Crystals of space group R3m: volume per atom, density and formation energy

The volume per atom, density and formation energy given here for 13 crystals of space group R3m are computed values. They come from SevenNet-0 calculations carried out with SevenNet.

```
crystal	volume per atom (Å³)	density (g/cm³)	formation energy (eV/atom)
Si2GeC	14.798	4.0	0.237
K5AuSeC	41.665	2.4	-0.104
GaIn6Sb7	35.604	5.4	-0.114
Li2Cd2PN	16.118	4.9	-0.152
GaIn3Sb2P2	29.616	5.0	-0.154
GaInSbAs	29.799	5.3	-0.199
HgPb3Te4	44.364	6.2	-0.300
Ti4CrFe2Ni	13.274	6.5	-0.396
CuSbSeO	18.756	6.2	-0.450
Cd5Te4S	34.344	5.3	-0.493
CaZrNi2Sb2	20.932	6.5	-0.737
TiMoCN	10.014	7.0	-0.819
YSc2In2N5	12.737	6.2	-1.009
```

The formation energy of Si2GeC is the highest in this set, at 0.237 eV/atom. At the other end, YSc2In2N5 has a formation energy of −1.009 eV/atom. Formation energy and density tend to move in opposite directions. Where the formation energy is higher, the density is usually lower. An example against the trend is HgPb3Te4. Its formation energy of −0.300 eV/atom exceeds the −0.493 eV/atom of Cd5Te4S. Its density of 6.2 g/cm³ is nonetheless higher than that of Cd5Te4S, which is 5.3 g/cm³. Averaged over the 3 crystals that contain nitrogen, the formation energy is −0.660 eV/atom. Averaged over the rest, it is −0.271 eV/atom.